**Crystals that contain molybdenum: calculated densities of states near the Fermi level**

Listed below are 10 crystals that contain molybdenum together with their densities of states near the Fermi level, as calculated with r2SCAN using VASP. The structures were taken from an earlier relaxation with LDA. The mean atomic mass in the table is not a calculated result but follows directly from the chemical formula.

| crystal | structure | DOS within 0.2 eV of the Fermi level (states/eV per atom) | mean atomic mass (u) |
|---|---|---|---|
| ZrRu2MoN2 | P4mm | 0.759 | 69.6 |
| CaMoTe2Cl | I-4m2 | 0.756 | 85.3 |
| Ti3MoN2 | Imm2 | 0.606 | 44.6 |
| CaMoSe2Cl | I-4m2 | 0.543 | 65.9 |
| CaMoS2Cl | I-4m2 | 0.529 | 47.1 |
| Zr3MoN2 | Imm2 | 0.502 | 66.3 |
| Zr2MoN3 | P-3m1 | 0.471 | 53.4 |
| WMo3N4 | P-3m1 | 0.415 | 66.0 |
| HfMoCN | P3m1 | 0.338 | 75.1 |
| MoSiGe | Cm | 0.085 | 65.6 |

Knowing the density of states near the Fermi level of a crystal in this table gives no clear indication of its mean atomic mass. Among these crystals, ZrRu2MoN2 has the highest density of states near the Fermi level, at 0.759 states/eV per atom, and MoSiGe the lowest, at 0.085 states/eV per atom.